Point defects in crystals that contain scandium: maximum gap near the Fermi level, outward shift of the neighbours and maximum shift of a host atom

The table lists the maximum gap near the Fermi level, outward shift of the neighbours and maximum shift of a host atom of 8 point defects in crystals that contain scandium. We calculate all values with PBEsol in the unnamed code.

```
crystal,crystal structure,defect,max. gap near the Fermi level (eV),mean outward shift of neighbours (Å),max. shift of a host atom (Å)
ScNiSb,half-Heusler,"Sb-on-Sc antisite, cell of 48 atoms",0.27,-0.01,0.069
ScZrAgS4,Imma,"Zr vacancy, cell of 27 atoms",0.37,0.03,0.193
ScSbTe2Se,–,"Te-on-Sb antisite, sheet, cell of 35 atoms",0.40,0.17,0.546
ScZn3AlO6,R3m,"O vacancy (site 6 of 6), cell of 32 atoms",0.88,-0.07,0.414
LaSc2S4I,P4/mmm,"S vacancy, cell of 31 atoms",1.17,0.17,0.383
ScInCdO4,R3m,"Sc-on-Cd antisite, cell of 49 atoms",1.51,-0.17,0.239
Sc2Ga5InN8,P-42m,"Sc-on-Ga antisite (site 2 of 2), cell of 32 atoms",2.04,0.09,0.094
Sc3AlO6,R3,"Sc-on-Al antisite, cell of 40 atoms",4.37,0.12,0.149
```

Taking the 3 crystals that contain oxygen as one group, we obtain a mean outward shift of the neighbours of −0.04 Å. The other crystals give 0.09 Å. For this set of crystals, knowing the maximum shift of a host atom tells us little about the outward shift of the neighbours.